### Maximum gap near the Fermi level, distance to the site's neighbours and change in volume per atom across boron-doped crystals that contain germanium

Below are 8 boron-doped crystals that contain germanium. For each one, the table shows the maximum gap near the Fermi level, distance to the site's neighbours and change in volume per atom that come out of our PBE calculations in the unnamed code.

| crystal | crystal structure | defect | max. gap near the Fermi level (eV) | mean distance to neighbours (Å) | change in volume (%) |
|---|---|---|---|---|---|
| SiGeO4 | Cmmm | B-doped, cell of 48 atoms | 2.7 | 1.987 | 0.93 |
| Si5GeN8 | I-4 | B-doped, cell of 56 atoms | 3.5 | 1.645 | -1.19 |
| Si4GeC5 | R3m | B-doped, cell of 40 atoms | 1.9 | 1.782 | -1.63 |
| Ge3C5 | P-43m | B-doped, cell of 64 atoms | 1.2 | 1.745 | -1.65 |
| SiGe2Sn3C6 | Cm | B-doped, cell of 36 atoms | 1.1 | 1.830 | -2.39 |
| Si2GeO6 | C2 | B-doped, cell of 36 atoms | 4.2 | 1.476 | -3.32 |
| SiGe | P3m1 | B-doped, cell of 24 atoms | 0.4 | 2.139 | -3.56 |
| Si3Ge3N8 | Cc | B-doped, cell of 28 atoms | 3.4 | 1.631 | -4.19 |

When the maximum gap near the Fermi level goes up, the distance to the site's neighbours mostly goes down. Take B-doped SiGeO4 and B-doped Ge3C5. The maximum gap near the Fermi level of B-doped SiGeO4 is larger, 2.7 eV against 1.2 eV, but its distance to the site's neighbours, 1.987 Å, is larger than that of B-doped Ge3C5, 1.745 Å. Of all these crystals, B-doped Si2GeO6 shows the smallest distance to the site's neighbours at 1.476 Å, while B-doped SiGe reaches 2.139 Å, the largest distance to the site's neighbours here.